The following table gives calculated values for the formation energy, maximum atomic spin moment and volume per atom of 14 crystals that contain oxygen. All values come from PBE+U calculations performed in VASP.

```
crystal      structure  formation energy (eV/atom)  max. spin moment of an atom (μB)  volume per atom (Å³)
V4Mn3CuO12         R-3                       −2.12                              4.11                  10.4
Ni2WO6        P4_2/mnm                       −1.47                              1.50                  10.7
MnCr2O5           Cmcm                       −2.10                              3.54                  11.3
NaTi2V6O13          P1                       −2.70                              2.25                  11.6
V2Cr4O13          Fmmm                       −1.98                              2.43                  11.7
CaMn3PtO6         R-3c                       −1.83                              4.60                  12.5
NaNiCuO2          Pnma                       −0.94                              1.27                  12.6
Ti2MnAs2O10     P2_1/c                       −2.48                              4.61                  13.4
Mn2Fe2Sb2O9     P2_1/c                       −1.81                              4.20                  14.2
Mn2TeO4         P2_1/c                       −1.76                              4.61                  15.4
BaSr2V6O18        C222                       −2.69                              0.00                  15.8
Rb2CoC2O6         Fdd2                       −1.91                              2.70                  16.7
Ba3Mn2O5          Immm                       −2.46                              4.33                  17.5
Cs2NaVO4        P2_1/m                       −2.31                              0.00                  20.5
```

In these data the formation energy shows no consistent dependence on the volume per atom. Although the volume per atom of NaTi2V6O13 (11.6 Å³) is close to that of V2Cr4O13 (11.7 Å³), the two differ markedly in formation energy, with −2.70 eV/atom and −1.98 eV/atom.